Table of formation energy, volume per atom, effective hole mass and density: crystals of space group P3m1

The table lists the formation energy, volume per atom, effective hole mass and density of 11 crystals of space group P3m1, calculated with PBEsol in the unnamed plane-wave code.

```json
[
  {"crystal": "Mg5HgS6", "formation energy (eV/atom)": -1.2200, "volume per atom (Å³)": 23.0, "hole mass (mₑ)": 0.5, "density (g/cm³)": 3.1},
  {"crystal": "ScAl2Ga3P6", "formation energy (eV/atom)": -0.5184, "volume per atom (Å³)": 21.1, "hole mass (mₑ)": 0.4, "density (g/cm³)": 3.2},
  {"crystal": "Si7Ge5", "formation energy (eV/atom)": 0.0170, "volume per atom (Å³)": 21.1, "hole mass (mₑ)": 0.1, "density (g/cm³)": 3.7},
  {"crystal": "ScAlAsN", "formation energy (eV/atom)": -1.0399, "volume per atom (Å³)": 17.8, "hole mass (mₑ)": 0.3, "density (g/cm³)": 3.8},
  {"crystal": "Al6SbAs5", "formation energy (eV/atom)": -0.3634, "volume per atom (Å³)": 23.8, "hole mass (mₑ)": 0.3, "density (g/cm³)": 3.8},
  {"crystal": "Zn6SeS5", "formation energy (eV/atom)": -0.7942, "volume per atom (Å³)": 19.7, "hole mass (mₑ)": 0.4, "density (g/cm³)": 4.4},
  {"crystal": "GaAlSb2", "formation energy (eV/atom)": -0.1086, "volume per atom (Å³)": 28.8, "hole mass (mₑ)": 0.1, "density (g/cm³)": 4.9},
  {"crystal": "YInAsN", "formation energy (eV/atom)": -0.7428, "volume per atom (Å³)": 22.3, "hole mass (mₑ)": 0.2, "density (g/cm³)": 5.4},
  {"crystal": "ScGa5N6", "formation energy (eV/atom)": -0.7431, "volume per atom (Å³)": 11.8, "hole mass (mₑ)": 0.6, "density (g/cm³)": 5.6},
  {"crystal": "Al2AgAuS4", "formation energy (eV/atom)": -0.6697, "volume per atom (Å³)": 17.8, "hole mass (mₑ)": 0.8, "density (g/cm³)": 5.7},
  {"crystal": "LaLu3O6", "formation energy (eV/atom)": -3.4821, "volume per atom (Å³)": 13.4, "hole mass (mₑ)": 1.2, "density (g/cm³)": 9.4}
]
```

The formation energy ranges from -3.4821 eV/atom for LaLu3O6 to 0.0170 eV/atom for Si7Ge5. Crystals with a higher formation energy mostly have a smaller effective hole mass. Al2AgAuS4 goes against this: its formation energy is higher than that of ScAlAsN (-0.6697 eV/atom against -1.0399 eV/atom), yet its effective hole mass is larger (0.8 mₑ against 0.3 mₑ).